The density, volume per atom and formation energy of crystals that contain germanium

Listed below are the density, volume per atom and formation energy of 7 crystals that contain germanium, as calculated in the unnamed plane-wave code with PBE.

```
crystal            density (g/cm³)  volume per atom (Å³)  formation energy (eV/atom)
SiGe2PbO8 (Pmmm)               6.6                  10.6                     -1.4213
SrLaPd4Ge4 (Pmmn)              7.8                  20.1                     -0.7677
ZrHfTi2Si3Ge (Pm)              6.5                  16.6                     -0.7605
SrGeSe3 (R32)                  4.6                  28.5                     -0.6724
CuPdGe4 (R-3m)                 7.0                  18.1                     -0.0497
TaGeC2 (P3m1)                  8.7                  13.2                      0.2078
Si2GeC (P6_3mc)                3.8                  15.5                      0.3635
```

The volume per atom does not appear to follow the density in any consistent way across this set of crystals. For any crystal, the density equals the mean atomic mass, in u, divided by the volume per atom, in Å³, multiplied by 1.6605 to obtain a value in g/cm³. Among the 3 crystals that contain silicon, the volume per atom averages 14.2 Å³, whereas the remaining crystals average 20.0 Å³. Of the crystals in the table, SrGeSe3 has the largest volume per atom (28.5 Å³) and SiGe2PbO8 the smallest (10.6 Å³). As PBE typically yields slightly larger volumes than are measured, the calculated densities are usually slightly lower than measured ones. Whether each of these crystals can actually be prepared is not determined by calculations of this type, and several exist only on paper.